**Crystals that contain aluminium: volume per atom and effective electron mass**

The table lists the volume per atom and effective electron mass of 14 crystals that contain aluminium, calculated with r2SCAN in VASP. The mean atomic mass requires no calculation beyond the formula.

| crystal | structure | volume per atom (Å³) | mean atomic mass (u) | electron mass (mₑ) |
|---|---|---|---|---|
| AlGaIn2Sb4 | I-42m | 32.1 | 101.7 | 0.03 |
| YAlIn2N4 | Cmmm | 12.0 | 50.2 | 0.14 |
| ScAlGa2N4 | Pm | 11.9 | 33.4 | 0.29 |
| Al2CdSO3 | R-3m | 12.3 | 35.2 | 0.30 |
| Al3InAs2P2 | Amm2 | 22.9 | 50.9 | 0.31 |
| AlN | zinc blende | 10.4 | 20.5 | 0.37 |
| HfAl2SnO6 | P4/mmm | 10.0 | 44.7 | 0.54 |
| AlPO4 | P6_422 | 14.2 | 20.3 | 0.54 |
| ScAlTl2F8 | I4/mmm | 15.7 | 52.7 | 0.59 |
| AlBN2 | Pca2_1 | 7.9 | 16.5 | 0.69 |
| CaAlInTe2S2 | C2 | 31.2 | 71.6 | 0.76 |
| NbAlO4 | Cmmm | 10.3 | 30.6 | 0.92 |
| CsRbAl2As2O7 | Imm2 | 18.3 | 41.1 | 1.10 |
| LuScAl2O6 | P-3m1 | 10.7 | 37.0 | 2.22 |

Sorting by the volume per atom gives no recognizable order in the effective electron mass. Mean effective electron mass: 0.94 mₑ for the 6 crystals that contain oxygen, 0.40 mₑ for the rest.